Listed below are 7 sheets that contain sulfur with their effective electron mass, effective hole mass and band gap, calculated in VASP 6.6.1 at the r2SCAN level. The structures used here come from a prior relaxation with r2SCAN+D3(BJ).

```
crystal            form  electron mass (mₑ)  hole mass (mₑ)  band gap (eV)
Bi2Te2S    single layer                 0.1             0.3          1.218
BiSbS3     single layer                 0.3             1.4          1.507
W2Se3S     single layer                 0.3             0.4          1.738
Hf3SeS5        3 layers                 0.5             0.3          1.411
ZrSeS          5 layers                 0.5             0.2          0.809
ZrS2           2 layers                 0.5             0.3          1.465
Mo2TeSe2S  single layer                 0.6             0.6          1.454
```

Across the table, the effective hole mass mostly increases with the band gap. W2Se3S and BiSbS3 depart from this tendency. The band gap of W2Se3S is larger (1.738 eV against 1.507 eV), but its effective hole mass is smaller (0.4 mₑ against 1.4 mₑ). Of all entries, W2Se3S has the largest band gap (1.738 eV) and ZrSeS the smallest band gap (0.809 eV).